### Results for films that contain aluminium (electron affinity, ionisation energy and minimum direct gap)

For this table I ran SIESTA 5.4.2 with PBEsol+D3(BJ) on 7 films that contain aluminium and took their electron affinity, ionisation energy and minimum direct gap from the output. All structures had been relaxed with r2SCAN first, and I used them as they were.

```
crystal            crystal structure    film  electron affinity (eV)  ionisation energy (eV)  minimum direct gap (eV)
Al2GaInSb2P2(010)                 Cm   8.3 Å                   3.679                     4.6                     1.13
AlGa5N6(10-10)                  P31m  14.3 Å                   3.709                     5.8                     2.14
Al2CuAsSe2(100)                I-4m2   3.9 Å                   3.735                     4.7                     0.98
Al2InSb3(100)                   Imm2   8.9 Å                   3.846                     4.7                     1.00
Al3GaP2N2(11-20)                P3m1   8.7 Å                   4.006                     5.0                     1.00
AlIn2P2N(11-20)                 P3m1   5.8 Å                   4.354                     5.0                     0.69
AlIn2Sb3(100)                  I-4m2   6.8 Å                   4.448                     4.6                     0.64
```

I see a general trend: a larger electron affinity usually comes with a smaller minimum direct gap. I'd point out Al3GaP2N2(11-20) and Al2CuAsSe2(100) as a counterexample. Al3GaP2N2(11-20) has an electron affinity of 4.006 eV and Al2CuAsSe2(100) one of 3.735 eV, while their minimum direct gaps are 1.00 eV and 0.98 eV, so the minimum direct gap of Al3GaP2N2(11-20) is larger. The spread in electron affinity is set by AlIn2Sb3(100), at 4.448 eV, and Al2GaInSb2P2(010), at 3.679 eV.